**Crystals of space group Pm: calculated density and electronic permittivity**

The values of density and electronic permittivity below were calculated, not measured. They cover 8 crystals of space group Pm and were obtained with r2SCAN in the unnamed plane-wave code. Unlike the other columns, the mean atomic mass follows from the formula and was not calculated.

| crystal | density (g/cm³) | mean atomic mass (u) | electronic relative permittivity |
|---|---|---|---|
| Si3CN4 | 3.0 | 19.04 | 5.2 |
| AlGaInB5N8 | 4.7 | 23.60 | 5.3 |
| SiC3N4 | 3.3 | 15.02 | 5.4 |
| ScAlB2N4 | 3.5 | 18.70 | 5.6 |
| Zr2AsP3S12 | 2.7 | 40.83 | 5.8 |
| Bi4I3BrO4 | 7.4 | 113.38 | 6.5 |
| Al2Cu2S3O | 4.0 | 36.65 | 6.8 |
| Li2YSbTe3Se | 5.1 | 85.79 | 10.1 |

Li2YSbTe3Se has the highest electronic permittivity in the table, at 10.1. Si3CN4 has the lowest, at 5.2. Crystals with a higher mean atomic mass mostly have a higher electronic permittivity as well. The tendency does not hold for Si3CN4 and SiC3N4. Si3CN4 has a higher mean atomic mass (19.04 u vs. 15.02 u). Its electronic permittivity is nonetheless lower (5.2 vs. 5.4). AlGaInB5N8 and ScAlB2N4 form one more exception. AlGaInB5N8 has the higher mean atomic mass of the two, 23.60 u against 18.70 u. Its electronic permittivity is lower all the same, 5.3 against 5.6. For the 4 crystals that contain nitrogen, the mean electronic permittivity is 5.4. For the rest it is 7.3. Some of these crystals exist only on paper. Calculations like these cannot show which of them can be made.